## On the effective electron mass, minimum direct gap and mean nearest-neighbour distance of crystals that contain phosphorus

We calculated the effective electron mass, minimum direct gap and mean nearest-neighbour distance of 7 crystals that contain phosphorus with PBE in GPAW. The table reports the results. The mean atomic mass is not a result of the calculations. It follows directly from the formula.

| crystal | structure | electron mass (mₑ) | minimum direct gap (eV) | mean atomic mass (u) | mean nearest-neighbour distance (Å) |
|---|---|---|---|---|---|
| ZnGeP2 | Pna2_1 | 0.362 | 1.07 | 50 | 2.358 |
| Y2MgP2Br2 | R3m | 0.382 | 1.32 | 61 | 2.636 |
| MgZnPI | P3m1 | 0.202 | 0.85 | 62 | 2.474 |
| CdP2 | Pna2_1 | 0.537 | 1.67 | 58 | 2.317 |
| AlIn4AsP4 | Cm | 0.057 | 0.60 | 69 | 2.509 |
| GaInP2 | P-4m2 | 0.065 | 0.75 | 62 | 2.459 |
| Sr2CdP2 | Ibam | 0.903 | 1.04 | 70 | 2.842 |

The mean nearest-neighbour distance is largest for Sr2CdP2 (2.842 Å). It is smallest for CdP2 (2.317 Å). As a rule, a larger mean nearest-neighbour distance goes with a higher mean atomic mass, though the rule need not hold for every pair. The tendency does not hold for Y2MgP2Br2 and MgZnPI. Although the mean nearest-neighbour distance is larger for Y2MgP2Br2, at 2.636 Å compared with 2.474 Å, its mean atomic mass of 61 u is lower than the 62 u of MgZnPI.